For 13 crystals of space group R3m, the mean nearest-neighbour distance and density were computed with PBEsol, using ABINIT 10.8.3. The results are given in the table. The mean atomic mass in the table is not a result of the calculations. It follows directly from the formula.

```
crystal,mean nearest-neighbour distance (Å),mean atomic mass (u),density (g/cm³)
AlInO3,1.9377,37.96,5.779
Al2CS,2.0362,24.51,2.647
Cd2TeSe,2.6797,107.85,5.750
RbLiIBr,3.0536,74.80,3.830
Zn2TeSe,2.4884,84.33,5.567
Hg2TeSe,2.6982,151.94,7.936
YAlO3,1.9275,32.78,4.656
AlGaAsP,2.3892,50.65,3.909
GaAlAs2,2.4537,61.64,4.490
CdSnSeS,2.7947,85.54,6.163
Al3BAs4,2.3091,48.93,3.954
Ga5AsP4,2.3635,54.74,4.404
NbSiC2,1.9533,36.25,4.960
```

Looking at the mean nearest-neighbour distance column, the largest value is 3.0536 Å for RbLiIBr and the smallest is 1.9275 Å for YAlO3. Crystals with a larger mean nearest-neighbour distance mostly have a higher mean atomic mass as well, though this is a tendency and not a strict rule. Compare RbLiIBr with Cd2TeSe. Although RbLiIBr has the larger mean nearest-neighbour distance (3.0536 Å versus 2.6797 Å), its mean atomic mass of 74.80 u is lower than the 107.85 u of Cd2TeSe. For Zn2TeSe 2.4884 Å, Cd2TeSe 2.6797 Å, Hg2TeSe 2.6982 Å, where one element moves down its group and the rest is unchanged, the mean nearest-neighbour distance increases with each step.